Calculated density of states near the Fermi level and degree of spin polarisation near the Fermi level of crystals of three elements

For 7 crystals of three elements we computed the density of states near the Fermi level and degree of spin polarisation near the Fermi level at the RPBE level in SIESTA. The results are given in the following table. The geometries come from an earlier relaxation with PBE. We list the mean atomic mass for reference. It is taken from the formula rather than computed.

| crystal | structure | DOS within 0.2 eV of the Fermi level (states/eV per atom) | degree of spin polarisation (%) | mean atomic mass (u) |
|---|---|---|---|---|
| MnCo2Ni | Pmm2 | 1.394 | 3.0 | 58 |
| NiAu2Pd | P4/mmm | 1.173 | 63.2 | 140 |
| Fe2CoNi | R3m | 1.089 | 70.6 | 57 |
| Fe2NiPt | P2/m | 0.890 | 62.6 | 91 |
| Fe7NiN2 | P4/mmm | 0.795 | 65.5 | 48 |
| TiZnSn | P6_3/mmc | 0.721 | 38.0 | 77 |
| CaMnSi | P4/nmm | 0.692 | 26.1 | 41 |

- The degree of spin polarisation near the Fermi level is highest for Fe2CoNi (70.6 %) and lowest for MnCo2Ni (3.0 %).
- Comparing the degree of spin polarisation near the Fermi level with the density of states near the Fermi level across the table shows no clear pattern.
- The degree of spin polarisation near the Fermi level barely differs between NiAu2Pd (63.2 %) and Fe2NiPt (62.6 %), yet the density of states near the Fermi level is 1.173 states/eV per atom for the first and 0.890 states/eV per atom for the second.
- On average, the degree of spin polarisation near the Fermi level is 66.2 % for the 3 crystals that contain iron and 32.6 % for all others.